Calculated values of minimum optical phonon frequency, shear modulus and mean nearest-neighbour distance are given for 10 crystals of space group Cm that contain copper. All calculations were carried out in UPET at the PET-OMat-S level.

```
crystal      min. optical phonon at Γ (cm⁻¹)  shear modulus (GPa)  mean nearest-neighbour distance (Å)
Cu3Sn2Sb2                              54.27                   16                               2.7033
MgCu5S6                                61.56                   14                               2.2719
Ni3CuSn2Bi                             62.44                   30                               2.5731
Al5Cu4Au                               75.59                   51                               2.4839
CoCu5Pt                                89.45                   54                               2.5320
Al5Ni2Cu2Ir                            95.39                   68                               2.4485
Al3NiCu3                              102.58                   41                               2.5015
NiCu2Ru                               104.75                   59                               2.5225
NiCuRu2                               119.60                   76                               2.5266
Co2Ni3Cu2                             124.35                   80                               2.4595
```

At the upper end of the range of shear modulus lies Co2Ni3Cu2 with 80 GPa. At the lower end lies MgCu5S6 with 14 GPa. Crystals with a higher minimum optical phonon frequency tend to have a higher shear modulus as well. One deviation is found for Al3NiCu3 and CoCu5Pt. The minimum optical phonon frequency is 102.58 cm⁻¹ for Al3NiCu3 and 89.45 cm⁻¹ for CoCu5Pt, while the shear modulus is 41 GPa and 54 GPa, so the shear modulus of Al3NiCu3 is lower despite its higher minimum optical phonon frequency. When the table is divided into the 6 crystals that contain nickel and the rest, mean values of the shear modulus of 59 GPa and 34 GPa are found.